Table of formation energy and net spin moment per atom for 6 crystals of space group Cmcm. The calculations were done in Quantum ESPRESSO 7.5 with PBEsol.

| crystal | formation energy (eV/atom) | net moment per atom (μB) |
|---|---|---|
| FeHO2 | -1.1523 | 0.990 |
| LiVMnO4 | -2.1644 | 0.714 |
| FeHS2 | -0.3145 | 0.154 |
| Na2FeO4 | -1.3955 | 0.286 |
| FeHSe2 | -0.0969 | 0.163 |
| AlFeCo2 | -0.3079 | 1.241 |

- In this table, net spin moment per atom and formation energy don't show any clear relation.
- Down the group the net spin moment per atom goes back and forth, as FeHO2 0.990 μB, FeHS2 0.154 μB, FeHSe2 0.163 μB shows.
- The net spin moment per atom of AlFeCo2 is largest in the table at 1.241 μB, while that of FeHS2 is smallest at 0.154 μB.